This table lists the maximum atomic spin moment and gap between filled and empty levels of 7 point defects in crystals that contain zirconium. All values were calculated with r2SCAN in VASP. The atomic positions and cell shapes were taken from a prior relaxation with PBEsol.

\begin{tabular}{lrrrr}
\hline
crystal & crystal structure & defect & max. spin moment of an atom (μB) & gap between filled and empty levels (eV) \\
\hline
ZrO2 & P4\_2/nmc & Zn-doped, cell of 24 atoms & 0.23 & 0.000 \\
Mg2ZrO4 & Imma & La-doped, cell of 28 atoms & 0.34 & 0.000 \\
ZrHfO4 & P2\_1/m & 12.5\% F & 0.35 & 0.055 \\
Zr2WMoO10 & Cm & 10\% N & 0.49 & 0.857 \\
ZrGe3O8 & Pmmm & Ge vacancy (site 3 of 3), cell of 35 atoms & 0.68 & 0.000 \\
ZrTiO4 & Cm & 16.7\% V & 0.95 & 0.994 \\
ZrTiPb2O6 & I4mm & V-doped, cell of 40 atoms & 0.96 & 1.236 \\
\hline
\end{tabular}

As a rule, the maximum atomic spin moment is larger where the gap between filled and empty levels is larger. This is a tendency, not a strict law. Compare ZrHfO4 with 12.5% F with the Ge vacancy in ZrGe3O8. Although ZrHfO4 with 12.5% F has the larger gap between filled and empty levels (0.055 eV, against 0.000 eV), its maximum atomic spin moment of 0.35 μB is smaller than the 0.68 μB of the Ge vacancy in ZrGe3O8.